### Crystals that contain chlorine compared by refractive index and volume per atom

For 11 crystals that contain chlorine we computed the refractive index and volume per atom at the LDA level in VASP 6.6.1. The results are given in the following table. The mean atomic mass needs no calculation of this kind, since the formula fixes it.

```
crystal             long-wavelength refractive index  mean atomic mass (u)  volume per atom (Å³)
LaClO (P4/nmm)                                  2.13                 63.45                18.342
Rb2TeBr3Cl3 (Fmm2)                              2.08                 71.62                29.279
NaICl2 (R-3m)                                   2.02                 55.20                27.282
Li3ICl2 (I4/mmm)                                1.89                 36.44                19.016
LiICl2 (R-3m)                                   1.85                 51.19                28.752
Li3ClO (Pm-3m)                                  1.82                 14.45                10.855
BaCaCl2F2 (P4mm)                                1.80                 47.72                18.718
CsCl (CsCl type)                                1.78                 84.18                31.406
Cs3KCl4 (Im-3m)                                 1.75                 72.45                30.073
CsK2Cl3 (C2/m)                                  1.71                 52.91                27.088
CsK3Cl4 (Im-3m)                                 1.70                 49.00                26.538
```

The highest refractive index in the table belongs to LaClO (2.13), and the lowest to CsK3Cl4 (1.70). For this set of crystals, knowing the volume per atom tells us little about the refractive index. Among the 4 crystals that contain caesium, the mean refractive index comes to 1.73. The other crystals reach a mean of 1.94.